Crystals that contain gallium: band gaps

Below are 6 crystals that contain gallium with their band gaps. We computed them with LDA, using Quantum ESPRESSO. All crystal structures had been relaxed with PBEsol before these calculations. Unlike the other columns, the mean atomic mass follows directly from the formula.

```
crystal,structure,mean atomic mass (u),band gap (eV)
GaInSb2,Cm,107.0,0.0
Ga2HgSe2,R-3m,99.6,0.9
AlGa3SbPN2,Cm,52.1,0.0
AlGaInP3,Pm,50.7,1.1
AlGa2AsP2,Cm,50.5,1.4
MgGaInO4,Imma,39.0,2.2
```

Crystals with a larger band gap mostly have a lower mean atomic mass. Ga2HgSe2 is an exception. Its band gap is larger than that of AlGa3SbPN2 (0.9 eV against 0.0 eV), but its mean atomic mass is higher (99.6 u against 52.1 u).